The following table collects calculated values of the distance to the site's neighbours, substitution energy and change in volume per atom for 18 point defects in crystals that contain mercury. Each value was obtained with PBEsol, as implemented in the unnamed plane-wave code.

| crystal | crystal structure | defect | mean distance to neighbours (Å) | substitution energy (eV) | change in volume (%) |
|---|---|---|---|---|---|
| CuAgHgGeTe4 | I-4 | Na-doped, cell of 40 atoms | 2.9813 | -0.6 | 0.3 |
| KHg2 | Imma | La-doped, cell of 24 atoms | 3.6987 | -0.2 | -3.3 |
| ZnHgSn2Sb4 | I-4 | In-doped, cell of 32 atoms | 2.8139 | -0.1 | -0.4 |
| Zn3Hg2Se5 | R3m | Cd-doped, cell of 30 atoms | 2.6310 | 0.1 | 1.6 |
| Mg2Hg2TeSe3 | R3m | I-doped, cell of 32 atoms | 3.0073 | 0.2 | 2.5 |
| Li4MgHg2Ge | R3m | Ag-doped, cell of 32 atoms | 2.7530 | 0.3 | -1.0 |
| Cd4Hg2SeS5 | Cm | Te-doped, cell of 36 atoms | 2.7578 | 0.6 | 1.8 |
| ZnCdHg2Te4 | I-4 | In-doped, cell of 32 atoms | 2.8532 | 0.7 | 1.1 |
| Hg4TeSe3 | P3m1 | Bi-doped, cell of 32 atoms | 2.9593 | 0.7 | 2.0 |
| InHgAsSe | R3m | Cd-doped, cell of 28 atoms | 2.6101 | 0.8 | -0.3 |
| Ag2HgSiSe2S2 | C2 | As-doped, cell of 32 atoms | 2.3529 | 1.1 | -0.4 |
| HgS | zinc blende | P-doped, cell of 32 atoms | 2.4350 | 1.2 | -0.4 |
| ZnHgSeS | Pmm2 | P-doped, cell of 32 atoms | 2.3697 | 1.4 | -1.0 |
| MnHg2S3 | I-4m2 | As-doped, cell of 24 atoms | 2.4769 | 1.4 | -0.1 |
| HgTe | zinc blende | Ge-doped, cell of 54 atoms | 2.5474 | 1.5 | -1.0 |
| Na4HgP2 | R-3m | Ge-doped, cell of 28 atoms | 2.4759 | 1.5 | 1.4 |
| Zn2Cd2HgS5 | R3m | Ag-doped, cell of 40 atoms | 2.4914 | 2.1 | 0.5 |
| Zn5HgSeS5 | P3m1 | P-doped, cell of 48 atoms | 2.2978 | 2.2 | 0.0 |

The substitution energy ranges from -0.6 eV for Na-doped CuAgHgGeTe4 to 2.2 eV for P-doped Zn5HgSeS5. The table shows a tendency for the distance to the site's neighbours to decrease as the substitution energy increases. The tendency does not hold for Ag-doped Zn2Cd2HgS5 and As-doped Ag2HgSiSe2S2. Of the two, Ag-doped Zn2Cd2HgS5 has the higher substitution energy, at 2.1 eV compared with 1.1 eV. Its distance to the site's neighbours, however, is larger: 2.4914 Å compared with 2.3529 Å.